**The band gap and ionisation energy of films with (110) faces from calculation**

Each row of the table is one of 6 films with (110) faces. The columns give the band gap and ionisation energy. All entries were obtained with PW91 in VASP 6.6.1. Structures were not relaxed in this step. They had been relaxed beforehand with PBE.

| crystal | crystal structure | film | band gap (eV) | ionisation energy (eV) |
|---|---|---|---|---|
| CdS(110) | zinc blende | 8.4 Å | 1.670 | 6.060 |
| MgCdO2(110) | P4/mmm | 4.6 Å | 0.489 | 4.362 |
| GeSn(110) | zinc blende | 8.8 Å, H-capped | 0.544 | 4.601 |
| ZrO2(110) | I4_1/amd | 5.7 Å | 3.893 | 6.764 |
| GaAgSe2(110) | I-42d | 8.6 Å | 1.294 | 5.734 |
| NbBO4(110) | I4_1/amd | 8.9 Å | 2.612 | 7.936 |

Sorted by band gap, the table starts with MgCdO2(110) at 0.489 eV. It ends with ZrO2(110) at 3.893 eV. Where the band gap is larger, the ionisation energy is mostly higher too. ZrO2(110) does not fit this pattern when set beside NbBO4(110). Its band gap is larger, 3.893 eV against 2.612 eV. Its ionisation energy is lower, 6.764 eV against 7.936 eV.